The table lists the calculated maximum gap near the Fermi level, distance to the site's neighbours and substitution energy of 9 point defects in crystals that contain oxygen. All values were obtained with r2SCAN+D3(BJ) in the unnamed code.

| crystal | crystal structure | defect | max. gap near the Fermi level (eV) | mean distance to neighbours (Å) | substitution energy (eV) |
|---|---|---|---|---|---|
| Al2O3 | R-3c | Ag-doped, cell of 70 atoms | 4.732 | 2.10 | 10.08 |
| Li2O | antifluorite | As-doped, cell of 48 atoms | 3.492 | 2.29 | 8.36 |
| Ba2ZrTiO6 | Fm-3m | N-doped, cell of 40 atoms | 1.810 | 2.07 | 5.67 |
| SrTiO3 | I4/mcm | S-doped, cell of 40 atoms | 1.968 | 2.29 | 4.41 |
| LiTaO3 | R3c | Cd-doped, cell of 40 atoms | 3.963 | 2.34 | 4.26 |
| Li7TaO6 | R3 | S-doped, cell of 56 atoms | 4.189 | 2.28 | 3.30 |
| Ba3Nb2O8 | R-3m | Hf-doped, cell of 26 atoms | 4.907 | 1.93 | 2.09 |
| K2TaSbO6 | Fm-3m | F-doped, cell of 40 atoms | 2.003 | 2.12 | 0.67 |
| K3Ta2NbO9 | P4/mmm | F-doped, cell of 60 atoms | 2.153 | 2.18 | -0.71 |

For the crystals in the table, the maximum gap near the Fermi level gives no clear indication of the distance to the site's neighbours. The distance to the site's neighbours ranges from 1.93 Å for Hf-doped Ba3Nb2O8 to 2.34 Å for Cd-doped LiTaO3. The 3 crystals that contain lithium have a mean distance to the site's neighbours of 2.30 Å, whereas the mean for the remaining crystals is 2.12 Å.

The defects considered carry no charge, and the pure elements were taken as the reservoirs for exchanged atoms.